Mercury-doped crystals that contain oxygen: change in volume per atom, gap between filled and empty levels and distance to the site's neighbours

For 7 mercury-doped crystals that contain oxygen, change in volume per atom, gap between filled and empty levels and distance to the site's neighbours were calculated with PBE using VASP 6.6.1. The results are given below.

```
crystal,crystal structure,defect,change in volume (%),gap between filled and empty levels (eV),mean distance to neighbours (Å)
LiCdPO4,C2,"Hg-doped, +1.6% biaxial strain in the (110) plane, cell of 35 atoms",0.38,2.635,2.30
YAgO2,P6_3/mmc,"Hg-doped, +1.2% biaxial strain in the (0001) plane, cell of 32 atoms",1.18,0.183,2.27
CrAgO2,R-3m,"Hg-doped, cell of 28 atoms",1.36,0.050,2.39
Cu3AgO2,R-3m,"Hg-doped, cell of 24 atoms",3.18,0.000,2.68
NaNO3,R-3c,"Hg-doped, cell of 40 atoms",3.89,0.223,2.66
Li2TaNbO6,R3,"Hg-doped, cell of 40 atoms",3.95,0.000,2.52
AlCuO2,P6_3/mmc,"Hg-doped, cell of 32 atoms",6.46,0.000,2.21
```

On the whole, change in volume per atom decreases as gap between filled and empty levels increases. Entries with a larger gap between filled and empty levels mostly show a smaller change in volume per atom. Hg-doped NaNO3 and Hg-doped CrAgO2 deviate from this tendency. Hg-doped NaNO3 has the larger gap between filled and empty levels of the two (0.223 eV against 0.050 eV), yet its change in volume per atom is larger than that of Hg-doped CrAgO2 (3.89 % against 1.36 %).